## Calculated density of states near the Fermi level and mean nearest-neighbour distance for crystals that contain vanadium

Calculations with vdW-DF-cx in VASP provide the density of states near the Fermi level and mean nearest-neighbour distance of 10 crystals that contain vanadium, which are given in the table below.

```
crystal,structure,DOS within 0.2 eV of the Fermi level (states/eV per atom),mean nearest-neighbour distance (Å)
VCo2Si,Heusler,1.23,2.430
V2Pd,P4/nmm,0.88,2.556
VPt2,Immm,0.69,2.679
V2CoNi2Si4,P3m1,0.60,2.332
VC,rock salt,0.56,2.068
V2AlC,P6_3/mmc,0.56,2.184
VB2,P6/mmm,0.40,1.916
Ta3VC4,Pmmm,0.40,2.174
VN,P-62m,0.28,1.920
HfNbV2N4,P-6m2,0.26,2.110
```

The density of states near the Fermi level is highest for VCo2Si, at 1.23 states/eV per atom, and lowest for HfNbV2N4, at 0.26 states/eV per atom. On the whole, the crystals with the higher density of states near the Fermi level are also those with the larger mean nearest-neighbour distance. VB2 and HfNbV2N4 form an exception: with density of states near the Fermi level values of 0.40 states/eV per atom and 0.26 states/eV per atom, the mean nearest-neighbour distance of VB2 (1.916 Å) is smaller than that of HfNbV2N4 (2.110 Å).